# Crystals of space group P3m1 compared by minimum optical phonon frequency and transverse speed of sound

Values for minimum optical phonon frequency and transverse speed of sound of 12 crystals of space group P3m1 come from PET-OMat-S calculations run in UPET. Mean atomic mass comes straight from the formula, not from the calculations.

| crystal | min. optical phonon at Γ (cm⁻¹) | transverse speed of sound (km/s) | mean atomic mass (u) |
|---|---|---|---|
| Hg4Te2SeS | 17 | 1.34 | 146.07 |
| Co10NiAg | 32 | 2.89 | 62.99 |
| SiSn2 | 34 | 2.36 | 88.50 |
| Ga3InSb2As2 | 35 | 2.32 | 89.67 |
| InAgSn | 38 | 1.36 | 113.80 |
| TaGeC2 | 40 | 2.91 | 69.40 |
| CuAuBiSb | 54 | 1.25 | 147.81 |
| AlGaBAs3 | 59 | 3.18 | 55.38 |
| AlGeP | 71 | 3.74 | 43.53 |
| TiTaNbN3 | 95 | 3.32 | 60.62 |
| Ta2NbMoP4 | 107 | 3.72 | 84.33 |
| Co2RhRu | 119 | 3.26 | 80.46 |

Where the transverse speed of sound is higher, the mean atomic mass is mostly lower. One exception is Ta2NbMoP4. Its transverse speed of sound is higher than that of Co10NiAg (3.72 km/s vs 2.89 km/s), but its mean atomic mass is higher (84.33 u vs 62.99 u). Split the table: the 3 crystals that contain tantalum average 3.32 km/s in transverse speed of sound, the others 2.41 km/s. At 3.74 km/s, the transverse speed of sound of AlGeP is the highest here. The transverse speed of sound of CuAuBiSb, 1.25 km/s, is the lowest.